Data on Debye temperature, mean nearest-neighbour distance and elastic constant C33 for crystals of two elements

Calculations with r2SCAN in the unnamed plane-wave code give the Debye temperature, mean nearest-neighbour distance and elastic constant C33 of 14 crystals of two elements, collected in the table.

| crystal | structure | elastic Debye temperature (K) | mean nearest-neighbour distance (Å) | C33 (GPa) |
|---|---|---|---|---|
| Lu5Sn3 | P6_3/mcm | 256.25 | 3.027 | 125.0 |
| ZrAg | P4/nmm | 305.55 | 2.908 | 154.4 |
| Sn4S5 | I4/m | 246.04 | 2.687 | 107.0 |
| CuIr3 | P-6m2 | 360.50 | 2.656 | 474.2 |
| AuSi | NiAs type | 179.91 | 2.629 | 231.7 |
| AlPd | R-3m | 378.22 | 2.623 | 333.4 |
| AcN | wurtzite | 172.46 | 2.543 | 79.6 |
| Nb3S4 | P6_3/m | 408.24 | 2.479 | 195.0 |
| Si5Ge | P3m1 | 580.69 | 2.362 | 199.3 |
| ZnS | R3m | 361.46 | 2.333 | 149.7 |
| Lu2O3 | P-4m2 | 318.14 | 2.216 | 239.8 |
| WN | NiAs type | 421.28 | 2.188 | 499.2 |
| MoO3 | P4/nmm | 566.38 | 1.793 | 81.6 |
| SnN3 | R-3m | 449.70 | 1.677 | 215.0 |

- The highest Debye temperature belongs to Si5Ge (580.69 K), the lowest to AcN (172.46 K).
- A higher Debye temperature mostly goes with a smaller mean nearest-neighbour distance.
- Compared with AcN, ZrAg has a higher Debye temperature, 305.55 K against 172.46 K, and nevertheless a larger mean nearest-neighbour distance, 2.908 Å against 2.543 Å.
- A further exception is AlPd: its Debye temperature is higher than that of Lu2O3 (378.22 K against 318.14 K), yet its mean nearest-neighbour distance is larger (2.623 Å against 2.216 Å).